### Band gap and effective electron mass across crystals of three elements

For 10 crystals of three elements I calculated the band gap and effective electron mass with TASK, using VASP. The results are in the table below. I used structures that had already been relaxed with r2SCAN. Mean atomic masses are not from the calculations but from the formulas.

| crystal | band gap (eV) | electron mass (mₑ) | mean atomic mass (u) |
|---|---|---|---|
| Ag3AsS4 (I-42m) | 1.3 | 0.2 | 66 |
| TiCdN2 (P3m1) | 1.3 | 0.3 | 47 |
| ZnWN2 (P6_3/mmc) | 0.7 | 0.5 | 69 |
| LaSeO (Cmce) | 1.2 | 0.5 | 78 |
| ZrSnS4 (I-4) | 2.2 | 0.7 | 56 |
| SrCaSb (I4/mmm) | 0.8 | 0.7 | 83 |
| LaAlO3 (R-3c) | 5.2 | 0.8 | 43 |
| BaSrSi (half-Heusler) | 0.9 | 1.0 | 84 |
| NbGaO4 (P2/c) | 4.1 | 1.1 | 38 |
| HfZnO3 (R-3) | 5.8 | 1.7 | 58 |

Crystals with a higher mean atomic mass mostly have a smaller band gap, though not in every case. One exception is BaSrSi: its mean atomic mass is higher than that of ZnWN2 (84 u against 69 u), yet its band gap is larger (0.9 eV against 0.7 eV). For the crystals that contain oxygen, 4 in all, the band gap averages 4.1 eV. For the remaining ones it averages 1.2 eV.